The table lists the mean nearest-neighbour distance, formation energy, band gap and density of 10 crystals of space group R-3m. All values were calculated with vdW-DF-C09 in SIESTA 5.4.2.

```
crystal,mean nearest-neighbour distance (Å),formation energy (eV/atom),band gap (eV),density (g/cm³)
CsLaSe2,3.1616,-1.958,2.08,5.106
CsYSe2,3.0343,-1.965,1.74,5.057
CsScSe2,2.9205,-1.811,1.25,4.955
Ti4AlMo2Sn,2.7132,-0.313,0.00,6.757
Ti4Cr2AlSn,2.6471,-0.158,0.00,5.979
CaSi2,2.6385,-0.469,0.00,2.409
Zr5C2N3,2.2955,-1.809,0.00,7.062
Ti5Al2C3,2.2511,-0.866,0.00,4.194
KGaO2,2.2017,-1.965,3.18,4.797
GaHO2,1.9890,-0.897,0.88,5.412
```

In CsScSe2 1.25 eV, CsYSe2 1.74 eV, CsLaSe2 2.08 eV, one element moves down its group. At each step the band gap increases. Look at the formation energy and the band gap side by side. Where the formation energy is higher, the band gap is mostly smaller. CsLaSe2 and CsYSe2 do not fit the tendency. CsLaSe2 has a higher formation energy (-1.958 eV/atom, against -1.965 eV/atom for CsYSe2). Its band gap is larger all the same (2.08 eV, against 1.74 eV). Among the crystals that contain aluminium, 3 in all, the mean band gap is 0.00 eV. Among the remaining ones it is 1.30 eV.